The table lists the outward shift of the neighbours, defect formation energy, maximum shift of a host atom and gap between filled and empty levels of 10 tellurium vacancies in crystals that contain selenium, calculated with PBE+D3(BJ) in VASP 6.6.1.

| crystal | crystal structure | defect | mean outward shift of neighbours (Å) | defect formation energy (eV) | max. shift of a host atom (Å) | gap between filled and empty levels (eV) |
|---|---|---|---|---|---|---|
| In2TeSe | R3m | Te vacancy, cell of 27 atoms | −0.4 | 1.482 | 0.51 | 0.463 |
| Sb4Te5Se | C2/m | Te vacancy (site 3 of 3), cell of 29 atoms | −0.2 | 1.759 | 0.27 | 0.000 |
| BiSb3Te4Se2 | Cm | Te vacancy (site 1 of 4), cell of 29 atoms | −0.2 | 1.504 | 0.34 | 0.207 |
| Sb2Te2Se | Cm | Te vacancy (site 1 of 4), cell of 29 atoms | −0.2 | 1.522 | 0.47 | 0.160 |
| Bi2Sb2Te3Se3 | R3m | Te vacancy (site 3 of 3), cell of 29 atoms | −0.2 | 1.794 | 0.26 | 0.394 |
| BiSb3Te3Se3 | Cm | Te vacancy (site 3 of 3), cell of 29 atoms | −0.2 | 1.600 | 0.36 | 0.299 |
| BiSbTe2Se | R3m | Te vacancy (site 2 of 4), cell of 29 atoms | −0.2 | 1.705 | 0.25 | 0.361 |
| BiSb3Te5Se | R3m | Te vacancy (site 1 of 5), cell of 29 atoms | −0.2 | 1.548 | 0.16 | 0.198 |
| BiSbTeSe2 | R3m | Te vacancy, cell of 34 atoms | −0.1 | 1.825 | 0.38 | 0.412 |
| Mo2TeSe2S | P2_1/m | Te vacancy, cell of 23 atoms | −0.1 | 2.536 | 0.10 | 0.182 |

Where the outward shift of the neighbours is larger, the defect formation energy is usually higher too. At 2.536 eV, the defect formation energy of the Te vacancy in Mo2TeSe2S is the highest in the set, and at 1.482 eV, that of the Te vacancy in In2TeSe is the lowest. The defects carry no charge, and the energies assume exchange of atoms with the pure elements.